### The band gap and ionisation energy of films that contain oxygen

For 6 films that contain oxygen, the band gap and ionisation energy were calculated with PBEsol using SIESTA, and the results are collected in the following table. Before these calculations, the structures were relaxed with a different method, LDA.

```
crystal        crystal structure    film  band gap (eV)  ionisation energy (eV)
Au4S3O3(100)                  C2   8.6 Å          0.256                    5.89
LiNbO3(11-20)                R3c  10.1 Å          3.052                    6.89
YTaO4(010)                  P2/c  10.7 Å          4.197                    7.44
NaNbO3(11-20)                R3c   8.1 Å          2.779                    6.94
TaNbO5(100)               Pmn2_1   5.7 Å          2.140                    5.90
ZrSiO4(110)             I4_1/amd   9.3 Å          4.314                    7.69
```

The band gap and the ionisation energy broadly rise together. Where the band gap is larger, the ionisation energy is usually higher too. A counterexample is provided by LiNbO3(11-20), whose band gap of 3.052 eV is larger than the 2.779 eV of NaNbO3(11-20), while its ionisation energy of 6.89 eV is lower than that of NaNbO3(11-20), which is 6.94 eV. The ionisation energy ranges from 5.89 eV for Au4S3O3(100) to 7.69 eV for ZrSiO4(110).